## Calculated volume per atom, formation energy and maximum zone-centre phonon frequency without LO shift of crystals of space group P-3m1 that contain chlorine

The table holds calculated volume per atom, formation energy and maximum zone-centre phonon frequency without LO shift of 9 crystals of space group P-3m1 that contain chlorine. Method: PBEsol. Program: GPAW.

```
crystal     volume per atom (Å³)  formation energy (eV/atom)  max. phonon at Γ, no LO shift (cm⁻¹)
Cs2NaCl3                   33.80                       -1.92                                 179.8
KAgCl2                     24.44                       -1.16                                 184.1
RbAgCl2                    26.15                       -1.14                                 184.2
Cs2InCuCl6                 27.48                       -1.42                                 267.7
Sc3Ge2Cl                   20.22                       -1.00                                 271.1
Cs2GaCuCl6                 26.51                       -1.42                                 278.7
Cs2ScCuCl6                 26.83                       -1.86                                 302.8
Cs2AlCuCl6                 26.12                       -1.60                                 348.2
Sc3Si2Cl                   19.72                       -0.90                                 365.6
```

The formation energy is highest for Sc3Si2Cl (-0.90 eV/atom) and lowest for Cs2NaCl3 (-1.92 eV/atom). Where the volume per atom is larger, the formation energy is mostly lower. Cs2InCuCl6 and Cs2AlCuCl6 break the trend. The volume per atom is larger for Cs2InCuCl6 (27.48 Å³) than for Cs2AlCuCl6 (26.12 Å³). The formation energy is higher for Cs2InCuCl6 (-1.42 eV/atom) than for Cs2AlCuCl6 (-1.60 eV/atom). Cs2GaCuCl6 and Cs2ScCuCl6 have nearly the same volume per atom, 26.51 Å³ and 26.83 Å³. Their formation energy differs clearly: -1.42 eV/atom against -1.86 eV/atom.